In this table you will find 7 crystals of four elements. I computed their volume per atom and density with PET-OMAD-S+D3(BJ), running UPET. I have included the mean atomic mass, but it was not calculated in the same sense as the other columns. It comes from the formula alone.

| crystal | structure | volume per atom (Å³) | density (g/cm³) | mean atomic mass (u) |
|---|---|---|---|---|
| Al2GaInN4 | Cm | 11.7 | 5.240 | 37 |
| KAlAgF5 | Pmmm | 14.4 | 3.878 | 34 |
| Ba2YTaO6 | Fm-3m | 14.6 | 7.265 | 64 |
| WMoSe3S | P3m1 | 18.1 | 8.385 | 91 |
| ZnCdHgS3 | Imm2 | 22.3 | 5.900 | 79 |
| Al3In2As4P | Imm2 | 23.6 | 4.505 | 64 |
| Al2In5SbAs6 | Imm2 | 26.6 | 5.355 | 86 |

I find the highest density for WMoSe3S, at 8.385 g/cm³, and the lowest for KAlAgF5, at 3.878 g/cm³. Broadly, I see mean atomic mass and density rising and falling together here, in the sense that a higher mean atomic mass tends to come with a higher density. Compare Al2In5SbAs6 and Ba2YTaO6. The mean atomic mass is 86 u for Al2In5SbAs6 and 64 u for Ba2YTaO6, the density 5.355 g/cm³ and 7.265 g/cm³. Here the crystal with the higher mean atomic mass has the lower density, contrary to the trend. Why is Al2In5SbAs6 the less dense one despite its heavier atoms? Its volume per atom of 26.6 Å³ exceeds the 14.6 Å³ of Ba2YTaO6, and that outweighs the extra mass. Splitting the table into the 4 crystals that contain aluminium and the rest, I find mean values of density of 4.745 g/cm³ and 7.183 g/cm³.

Whether all of these crystals can actually be made is not something these calculations reveal, and some are known only on paper.